Here are 10 films with (11-20) faces with their band gap, electron affinity and ionisation energy, calculated with TPSS using VASP. Relaxation of the structures was done earlier, with PBE.

```
crystal,crystal structure,film,band gap (eV),electron affinity (eV),ionisation energy (eV)
LiBiO3(11-20),R-3c,5.5 Å,0.54,6.479,7.02
AlGaIn2N4(11-20),P3m1,6.7 Å,1.03,4.364,5.40
Al2AsP(11-20),R3m,11.9 Å,1.19,4.364,5.55
HgGeAsN(11-20),P3m1,7.7 Å,1.00,4.185,5.19
AlSb(11-20),wurtzite,8.8 Å,1.36,3.745,5.10
Pb2TeSe(11-20),R-3m,9.0 Å,1.14,3.670,4.81
Mg2PCl(11-20),P3m1,5.9 Å,1.37,3.567,4.94
SiGe(11-20),P3m1,"7.9 Å, H-capped",1.27,3.391,4.67
LiTaO3(11-20),R3c,10.4 Å,3.55,3.112,6.66
SnC(11-20),wurtzite,"5.4 Å, H-capped",3.01,2.021,5.04
```

- In terms of band gap, the range runs from 0.54 eV for LiBiO3(11-20) up to 3.55 eV for LiTaO3(11-20).
- Where the band gap is larger, the electron affinity tends to be smaller.
- Al2AsP(11-20) doesn't follow this. Its band gap is larger than that of HgGeAsN(11-20) (1.19 eV against 1.00 eV), yet its electron affinity, 4.364 eV, is larger than the 4.185 eV of HgGeAsN(11-20).